Table of density of states near the Fermi level and change in volume per atom for point defects in crystals that contain tellurium

The table lists 13 point defects in crystals that contain tellurium with their density of states near the Fermi level and change in volume per atom. All values were calculated with r2SCAN in VASP.

| crystal | crystal structure | defect | DOS within 0.4 eV of the Fermi level (states/eV per atom) | change in volume (%) |
|---|---|---|---|---|
| La2SbTe3 | P4/nmm | 16.7% P | 0.21 | -4.00 |
| CuBiTeO | P4/nmm | 25% N | 0.22 | 2.97 |
| Ga3Te4 | Fd-3m | 8.33% Zn | 0.25 | -0.68 |
| SnSb2Te2S2 | R-3m | 25% Ag | 0.31 | -2.22 |
| PtTe2 | CdI2 type | Bi-doped, cell of 27 atoms | 0.33 | 0.70 |
| PdTeSe | P3m1 | 25% P | 0.36 | -2.01 |
| ReMoTe2S2 | Imm2 | P-doped, cell of 24 atoms | 0.45 | -0.04 |
| SnSb2Te2Se2 | R-3m | Ga-doped, cell of 28 atoms | 0.45 | -1.17 |
| FeTe2 | Pnnm | 12.5% Co | 0.47 | 0.39 |
| PtTe | NiAs type | Sb-doped, cell of 32 atoms | 0.49 | 2.63 |
| Y4TeSe2 | R-3m | 25% P | 0.59 | -0.40 |
| RhTe2 | Pa-3 | As-doped, cell of 24 atoms | 0.59 | -1.57 |
| ScTe | P6_3/mmc | 6.25% W | 0.68 | -1.39 |

No clear connection between the density of states near the Fermi level and the change in volume per atom can be seen here. Among these crystals, the change in volume per atom of CuBiTeO with 25% N is largest, namely 2.97 %. That of La2SbTe3 with 16.7% P is smallest, namely -4.00 %.